## Results for crystals that contain silicon: density and mean nearest-neighbour distance

The table below lists the density and mean nearest-neighbour distance of 6 crystals that contain silicon, as calculated with CHGNet 0.3.0+D3(BJ) in the chgnet package. Unlike the other columns, the mean atomic mass derives from the chemical formula alone.

| crystal | structure | mean atomic mass (u) | density (g/cm³) | mean nearest-neighbour distance (Å) |
|---|---|---|---|---|
| Si3N4 | P6_3/m | 20.04 | 3.2 | 1.7319 |
| SiGeN2O | Cm | 28.95 | 3.8 | 1.7157 |
| HfSi2SnO8 | Pm | 40.11 | 6.6 | 1.8679 |
| ZrHfSiO6 | P2 | 43.75 | 3.5 | 1.7694 |
| RhSi | P2_13 | 65.50 | 8.5 | 2.4414 |
| HfSiSe | P4/nmm | 95.18 | 8.3 | 2.6431 |

The mean nearest-neighbour distance ranges from 1.7157 Å for SiGeN2O to 2.6431 Å for HfSiSe. In general, crystals with a larger mean nearest-neighbour distance also have a higher mean atomic mass, although the relation is not strict. One exception is Si3N4, compared with SiGeN2O. Although the mean nearest-neighbour distance of Si3N4 is larger (1.7319 Å against 1.7157 Å), its mean atomic mass (20.04 u) is lower than that of SiGeN2O (28.95 u).